**Band gap, density and mean nearest-neighbour distance of crystals of space group R3m**

Calculated band gap, density and mean nearest-neighbour distance of 10 crystals of space group R3m. Method OFR2, program VASP 6.6.1.

\begin{tabular}{lrrr}
\hline
crystal & band gap (eV) & density (g/cm³) & mean nearest-neighbour distance (Å) \\
\hline
AlCdAsSe & 1.32 & 4.86 & 2.47 \\
BaPbO3 & 0.00 & 8.27 & 2.32 \\
Al3GaSb4 & 0.80 & 4.58 & 2.65 \\
GaCdAsSe & 0.40 & 5.58 & 2.49 \\
BaNiCu2 & 0.00 & 6.71 & 2.54 \\
GeTe & 0.45 & 6.30 & 2.81 \\
ScCdPS & 1.98 & 3.63 & 2.49 \\
ZrTiCN & 0.00 & 6.17 & 2.21 \\
GaAl3As4 & 1.44 & 4.13 & 2.45 \\
AlBSbAs & 0.00 & 4.62 & 2.33 \\
\hline
\end{tabular}

On the whole, the larger the band gap, the lower the density. GeTe and AlBSbAs go against this. GeTe has the larger band gap (0.45 eV against 0.00 eV) but a higher density (6.30 g/cm³ against 4.62 g/cm³).

Some of these crystals exist only on paper, and calculations of this kind cannot tell whether they can be made.